# Calculated minimum direct gaps of crystals of space group R-3

Below are 7 crystals of space group R-3 with their minimum direct gaps. The values come from calculations with HISS, run in the unnamed plane-wave code. Before these calculations, the structures were relaxed with r2SCAN. The column for mean atomic mass follows directly from each formula.

| crystal | mean atomic mass (u) | minimum direct gap (eV) |
|---|---|---|
| GaInF6 | 37.3 | 8.354 |
| SrTiO3 | 36.7 | 6.201 |
| La2O3 | 65.2 | 5.866 |
| ZnGeO3 | 37.2 | 5.757 |
| TiZnO3 | 32.2 | 5.556 |
| ZnSnO3 | 46.4 | 4.473 |
| ZnPbO3 | 64.1 | 2.174 |

The largest value of the minimum direct gap is 8.354 eV, for GaInF6. The smallest is 2.174 eV, for ZnPbO3. No clear tendency connects the mean atomic mass with the minimum direct gap in these crystals. Compare GaInF6 (mean atomic mass 37.3 u) with ZnGeO3 (mean atomic mass 37.2 u). The mean atomic mass is nearly the same. The minimum direct gap is not: 8.354 eV against 5.757 eV.